## Mean nearest-neighbour distance and shear modulus of crystals that contain silver: calculated values

The following table covers 9 crystals that contain silver. The mean nearest-neighbour distance and shear modulus given there were calculated in MACE 0.3.16 with MACE-MPA-0.

```
crystal	mean nearest-neighbour distance (Å)	shear modulus (GPa)
Cs3AgGe4 (Pmmn)	3.030	8
MgAg (CsCl type)	2.886	23
Ti2ZnAg (P4/mmm)	2.799	43
ZnAgPt2 (P4/mmm)	2.792	55
AlAgPbTe4 (I-4)	2.723	7
InAgTeSe (Pc)	2.703	12
RbCuAgBr4 (P4_2/mmc)	2.655	8
Al3Cu3AgPt5 (P2/m)	2.639	70
SrAgO2 (P4/mmm)	2.274	41
```

The highest shear modulus belongs to Al3Cu3AgPt5 (70 GPa), and the lowest shear modulus to AlAgPbTe4 (7 GPa). The shear modulus does not follow the mean nearest-neighbour distance in any clear way here. RbCuAgBr4 and Al3Cu3AgPt5 have nearly the same mean nearest-neighbour distance (2.655 Å and 2.639 Å) but clearly different values of shear modulus (8 GPa and 70 GPa).